# The maximum gap near the Fermi level and maximum atomic spin moment of point defects in crystals that contain oxygen

Listed are 12 point defects in crystals that contain oxygen with their maximum gap near the Fermi level and maximum atomic spin moment, each calculated with HSE06 in VASP. The calculations start from structures relaxed earlier with r2SCAN.

| crystal | crystal structure | defect | max. gap near the Fermi level (eV) | max. spin moment of an atom (μB) |
|---|---|---|---|---|
| Ba3MoO6 | C2/m | P-doped, cell of 30 atoms | 1.72 | 0.322 |
| Ba2TaBiO6 | R-3 | Ta-on-Bi antisite, cell of 40 atoms | 2.31 | 1.199 |
| MgMnTeO6 | P312 | O vacancy, cell of 26 atoms | 1.64 | 3.291 |
| Cu2O | Pn-3m | Sb-doped, cell of 24 atoms | 0.33 | 0.656 |
| Ag2SO3 | P2_1/c | Sb-doped, cell of 48 atoms | 2.80 | 0.211 |
| Sc2Si2O7 | C2/m | 16.7% Pb | 3.71 | 0.309 |
| HfO2 | Pca2_1 | H-doped, cell of 24 atoms | 3.92 | 0.193 |
| SiO2 | P4_12_12 | 12.5% Au | 3.15 | 0.297 |
| Y2O3 | P-3m1 | 11.1% As | 2.34 | 0.309 |
| MgO2 | Pa-3 | 6.25% B | 3.51 | 0.108 |
| MgTa2O6 | P4_2/mnm | Ru-doped, cell of 36 atoms | 2.48 | 2.166 |
| ZnCdO2 | Cm | 25% Cu | 1.55 | 0.757 |

At the extremes of maximum gap near the Fermi level stand H-doped HfO2 with 3.92 eV and Sb-doped Cu2O with 0.33 eV. On the whole, the maximum gap near the Fermi level falls as the maximum atomic spin moment rises, though not in every case. A counterexample is Ru-doped MgTa2O6, whose maximum atomic spin moment of 2.166 μB is larger than the 0.322 μB of P-doped Ba3MoO6, while its maximum gap near the Fermi level, 2.48 eV, is larger than the 1.72 eV found for P-doped Ba3MoO6.